Computed effective hole mass and effective electron mass for crystals that contain magnesium

For 14 crystals that contain magnesium, the table gives the effective hole mass and effective electron mass as obtained from mBJ calculations carried out with VASP. The geometries entering these calculations come from an earlier relaxation with PBE. The column with the mean atomic mass is taken from the formula of each crystal rather than computed.

```
crystal     structure  mean atomic mass (u)  hole mass (mₑ)  electron mass (mₑ)
MgSn2PbO6          R3                    56            2.29                0.86
Mg5TeSe2S2      I-4m2                    47            0.78                0.30
Mg2ZnAsP         P3m1                    44            0.28                0.26
MgZn6O7          Imm2                    38            1.11                0.35
Mg2Zn2CdO5        R3m                    37            1.46                0.48
Mg2Zn5O7          R3m                    35            1.40                0.38
Mg2GeSnO6          R3                    34            2.30                0.41
MgZnO2           R-3m                    30            1.50                0.39
Mg4Zn3O7          R3m                    29            1.62                0.46
Mg2TiGeO6          R3                    27            2.00                2.44
RbMg2BO3F2        R32                    26            4.93                0.70
LiMg6GaO8      P4/mmm                    22            1.81                0.54
MgSiN2         Pna2_1                    20            1.67                0.38
MgSiO3           Ibam                    20            2.95                0.56
```

As a rule, though not always, a crystal with a larger effective hole mass also has a larger effective electron mass. The trend does not hold for Mg2GeSnO6 and LiMg6GaO8. With 2.30 mₑ, Mg2GeSnO6 has the larger effective hole mass (against 1.81 mₑ for LiMg6GaO8), but its effective electron mass is smaller: 0.41 mₑ against 0.54 mₑ. The effective electron mass ranges from 0.26 mₑ for Mg2ZnAsP to 2.44 mₑ for Mg2TiGeO6.